Table of density of states near the Fermi level and defect formation energy for point defects in crystals that contain copper

Table below has 14 point defects in crystals that contain copper. Columns: density of states near the Fermi level and defect formation energy. All values calculated with r2SCAN in VASP.

| crystal | crystal structure | defect | DOS within 0.4 eV of the Fermi level (states/eV per atom) | defect formation energy (eV) |
|---|---|---|---|---|
| CuIr | P4/mmm | Cu vacancy, cell of 31 atoms | 1.348 | 1.5 |
| ZrCuSi2 | P4/nmm | Si-on-Cu antisite, cell of 32 atoms | 0.228 | 0.2 |
| ZnCuS2 | P-4m2 | Zn-on-Cu antisite, cell of 32 atoms | 0.519 | -1.4 |
| LaCu5 | P6/mmm | Cu interstitial, cell of 37 atoms | 0.526 | 1.7 |
| Ba2LaTaCu2O8 | P4/mmm | Cu vacancy, cell of 27 atoms | 0.239 | 1.8 |
| HfCu2P2 | P-3m1 | Hf vacancy, cell of 29 atoms | 0.310 | 4.4 |
| Cu7Ir | P4/mmm | Cu vacancy (site 3 of 4), cell of 31 atoms | 0.559 | 1.5 |
| Al6Cu5Ir | Pmmm | Cu vacancy (next to 8 Al and 6 Cu), cell of 23 atoms | 0.237 | 0.4 |
| CuAsS | Pnma | As interstitial, cell of 25 atoms | 0.131 | 2.4 |
| Cu3Ag3Sn2 | Pm | Sn-on-Ag antisite (site 1 of 3), cell of 32 atoms | 0.237 | 1.0 |
| Al5Cu | P-3m1 | Al vacancy (site 2 of 3), cell of 23 atoms | 0.341 | 0.6 |
| In4CuAg | I422 | Cu vacancy, cell of 23 atoms | 0.398 | 0.2 |
| Cu3Ag | Cu3Au type | Ag vacancy, cell of 31 atoms | 0.294 | 1.1 |
| LaCuAuGe2 | I-4m2 | Cu vacancy, cell of 24 atoms | 0.310 | 0.5 |

Defect formation energy runs from -1.4 eV for the Zn-on-Cu antisite in ZnCuS2 up to 4.4 eV for the Hf vacancy in HfCu2P2. In this table, defect formation energy does not track density of states near the Fermi level in any visible way. The Zn-on-Cu antisite in ZnCuS2 and the Cu interstitial in LaCu5 have nearly the same density of states near the Fermi level (0.519 states/eV per atom and 0.526 states/eV per atom). Their defect formation energies differ clearly: -1.4 eV and 1.7 eV.

Defect energies are for atoms exchanged with the pure elements. The defects carry no charge.